For 9 crystals that contain barium, the following table gives the Debye temperature, longitudinal speed of sound and volume per atom as calculated with SevenNet-l3i5 in SevenNet 0.13.0.

| crystal | structure | elastic Debye temperature (K) | longitudinal speed of sound (km/s) | volume per atom (Å³) |
|---|---|---|---|---|
| Ba2ZrTiO6 | P4/mmm | 540 | 6.9 | 14.3 |
| BaSrZr2O6 | Pmn2_1 | 494 | 6.6 | 14.9 |
| BaSrNb2O6 | Fm-3m | 485 | 6.7 | 14.0 |
| Ba2CaTa3O9 | P-3m1 | 399 | 5.8 | 13.8 |
| BaMg4Si3 | P4/mmm | 328 | 5.3 | 23.0 |
| BaFe2AsP | I4mm | 302 | 4.5 | 19.1 |
| BaSO3 | Pnma | 267 | 3.9 | 17.1 |
| BaAl2 | cubic Laves | 236 | 4.1 | 26.2 |
| Ba3Na3Bi2P | P-6 | 172 | 3.1 | 34.7 |

The volume per atom is largest for Ba3Na3Bi2P, at 34.7 Å³, and smallest for Ba2CaTa3O9, at 13.8 Å³. On the whole, the Debye temperature falls as the volume per atom rises, with some exceptions.

Ba2ZrTiO6 and Ba2CaTa3O9 go against this tendency: Ba2ZrTiO6 has the larger volume per atom (14.3 Å³ against 13.8 Å³), yet its Debye temperature is higher (540 K against 399 K). Averaged over the 5 crystals that contain oxygen, the volume per atom is 14.8 Å³, compared with 25.8 Å³ for the rest.